**Calculated mean nearest-neighbour distance and density of states near the Fermi level for crystals of space group P6_3/mmc**

Here we compare mean nearest-neighbour distance and density of states near the Fermi level for 15 crystals of space group P6_3/mmc. The values come from calculations with PBE, run in VASP.

```json
[
  {"crystal": "Mn3Ir", "mean nearest-neighbour distance (Å)": 2.4597, "DOS within 0.2 eV of the Fermi level (states/eV per atom)": 1.11},
  {"crystal": "Cu3Pt2", "mean nearest-neighbour distance (Å)": 2.5225, "DOS within 0.2 eV of the Fermi level (states/eV per atom)": 1.00},
  {"crystal": "Rh3W", "mean nearest-neighbour distance (Å)": 2.7027, "DOS within 0.2 eV of the Fermi level (states/eV per atom)": 0.78},
  {"crystal": "Ta2Ga", "mean nearest-neighbour distance (Å)": 2.7006, "DOS within 0.2 eV of the Fermi level (states/eV per atom)": 0.71},
  {"crystal": "NbC", "mean nearest-neighbour distance (Å)": 2.1374, "DOS within 0.2 eV of the Fermi level (states/eV per atom)": 0.46},
  {"crystal": "MgScGe", "mean nearest-neighbour distance (Å)": 2.7984, "DOS within 0.2 eV of the Fermi level (states/eV per atom)": 0.41},
  {"crystal": "LaCrGe3", "mean nearest-neighbour distance (Å)": 2.6341, "DOS within 0.2 eV of the Fermi level (states/eV per atom)": 0.39},
  {"crystal": "Re2N", "mean nearest-neighbour distance (Å)": 2.1814, "DOS within 0.2 eV of the Fermi level (states/eV per atom)": 0.38},
  {"crystal": "Au2Bi", "mean nearest-neighbour distance (Å)": 2.9155, "DOS within 0.2 eV of the Fermi level (states/eV per atom)": 0.38},
  {"crystal": "WN", "mean nearest-neighbour distance (Å)": 2.1757, "DOS within 0.2 eV of the Fermi level (states/eV per atom)": 0.32},
  {"crystal": "InAu2", "mean nearest-neighbour distance (Å)": 2.8342, "DOS within 0.2 eV of the Fermi level (states/eV per atom)": 0.29},
  {"crystal": "Zr2InC", "mean nearest-neighbour distance (Å)": 2.5271, "DOS within 0.2 eV of the Fermi level (states/eV per atom)": 0.28},
  {"crystal": "CdHg3", "mean nearest-neighbour distance (Å)": 3.1377, "DOS within 0.2 eV of the Fermi level (states/eV per atom)": 0.26},
  {"crystal": "Ru2B3", "mean nearest-neighbour distance (Å)": 2.0560, "DOS within 0.2 eV of the Fermi level (states/eV per atom)": 0.20},
  {"crystal": "ScTaN2", "mean nearest-neighbour distance (Å)": 2.2168, "DOS within 0.2 eV of the Fermi level (states/eV per atom)": 0.02}
]
```

At the top of the range is Mn3Ir, with the highest density of states near the Fermi level: 1.11 states/eV per atom. At the bottom is ScTaN2, with 0.02 states/eV per atom. Compare density of states near the Fermi level with mean nearest-neighbour distance. No clear pattern emerges in this table. Of the crystals listed, 3 contain nitrogen. On average their density of states near the Fermi level is 0.24 states/eV per atom, against 0.52 states/eV per atom for the rest.